Crystals that contain selenium: band gaps

For 8 crystals that contain selenium, the band gaps were calculated with GPAW 26.7.0 with local orbitals at the PBEsol level and are given in the table. The calculations used crystal structures relaxed with r2SCAN. The mean atomic mass given in the table is obtained from the formula, not from the calculations.

```
crystal	structure	band gap (eV)	mean atomic mass (u)
Ir3Te5Se	Cm	0.00	144
MnGeSb2TeSe4	Cm	0.00	91
TeSe3	P4/mmm	0.00	91
TeSe3	Fmmm	0.00	91
GePbSb2TeSe4	Cm	0.20	107
Ge6TeSe5	Cm	0.35	80
Cd3SeS2	Imm2	0.73	80
Ga2TeSe2	P1	1.06	85
```

Crystals with a larger band gap mostly have a lower mean atomic mass. This does not hold for GePbSb2TeSe4 and MnGeSb2TeSe4: GePbSb2TeSe4 has the larger band gap of the two, 0.20 eV compared with 0.00 eV, while its mean atomic mass of 107 u is higher than the 91 u of MnGeSb2TeSe4.